The table covers 7 crystals that contain selenium. Its columns give the minimum direct gap, volume per atom and density, as calculated with BLYP in SIESTA. The column for mean atomic mass is taken from the formula of each crystal. It is not a calculated result.

```
crystal    structure  minimum direct gap (eV)  volume per atom (Å³)  density (g/cm³)  mean atomic mass (u)
Hf4SeS7          R3m                      0.6                24.941            5.645                  84.8
ZnPbSeS          R3m                      1.4                28.234            5.640                  95.9
Mg2Cd3Se5      I-4m2                      1.2                29.682            4.368                  78.1
ZnSeO4          Pnma                      1.6                13.500            4.271                  34.7
Zr4SeS7          R3m                      0.4                25.640            3.607                  55.7
Na2SeO         P-6m2                      0.2                20.576            2.844                  35.2
Mg2SeS          P3m1                      2.8                26.154            2.534                  39.9
```

The lowest density is found for Mg2SeS, with 2.534 g/cm³. The highest is found for Hf4SeS7, with 5.645 g/cm³. The table shows a tendency. The higher the mean atomic mass, the higher the density, in most cases.

Compare Mg2SeS and ZnSeO4. The mean atomic mass is 39.9 u for Mg2SeS and 34.7 u for ZnSeO4. The density is 2.534 g/cm³ for Mg2SeS and 4.271 g/cm³ for ZnSeO4. So Mg2SeS has the higher mean atomic mass but the lower density. Density equals mean atomic mass divided by volume per atom. The mean atomic mass of Mg2SeS is larger than that of ZnSeO4. Its volume per atom is also larger, 26.154 Å³ against 13.500 Å³. The volume wins, and Mg2SeS is the less dense crystal. With a mean atomic mass of 34.7 u, ZnSeO4 is close to Na2SeO at 35.2 u. Yet the density of ZnSeO4 is 4.271 g/cm³, against 2.844 g/cm³ for Na2SeO.